Here 16 crystals that contain gallium are set out with their effective electron mass, band gap and mean nearest-neighbour distance. None of these figures is measured: each was computed with r2SCAN+D3(BJ) in VASP 6.6.1.

\begin{tabular}{lrrrr}
\hline
crystal & structure & electron mass (mₑ) & band gap (eV) & mean nearest-neighbour distance (Å) \\
\hline
AlGa4As4N & I-4m2 & 0.079 & 0.652 & 2.32 \\
GaIn5Te3Se3 & Cm & 0.112 & 0.764 & 2.64 \\
GaIn3TeSe3 & Pm & 0.117 & 0.656 & 2.60 \\
GaIn3Te4 & Pm & 0.121 & 0.597 & 2.73 \\
GaIn3Te2SeS & Cm & 0.135 & 0.792 & 2.63 \\
Ga3InSe4 & P3m1 & 0.135 & 1.123 & 2.50 \\
GaIn3Se2S2 & R3m & 0.178 & 0.899 & 2.54 \\
Al4GaSb2As3 & I-4m2 & 0.209 & 1.042 & 2.52 \\
AlGa2InO6 & Cm & 0.274 & 2.885 & 1.88 \\
AlGaIn2Te4 & P3m1 & 0.297 & 0.843 & 2.69 \\
AlGa2BP4 & Pmm2 & 0.344 & 1.218 & 2.10 \\
GaSb3Te2S4 & Cm & 0.348 & 0.810 & 2.59 \\
Ga2Ge4O11 & P-1 & 0.381 & 2.546 & 1.75 \\
GaBN2 & Pmm2 & 0.474 & 2.347 & 1.55 \\
GaS & P6\_3mc & 0.503 & 1.891 & 2.33 \\
Al5Ga3Te3Se3S2 & Pm & 0.504 & 1.296 & 2.45 \\
\hline
\end{tabular}

As a general tendency, where the band gap is larger, the mean nearest-neighbour distance is smaller. Compare GaIn3Se2S2 with AlGa4As4N: GaIn3Se2S2 has the larger band gap, 0.899 eV as against 0.652 eV, and yet its mean nearest-neighbour distance (2.54 Å) is larger than that of AlGa4As4N (2.32 Å).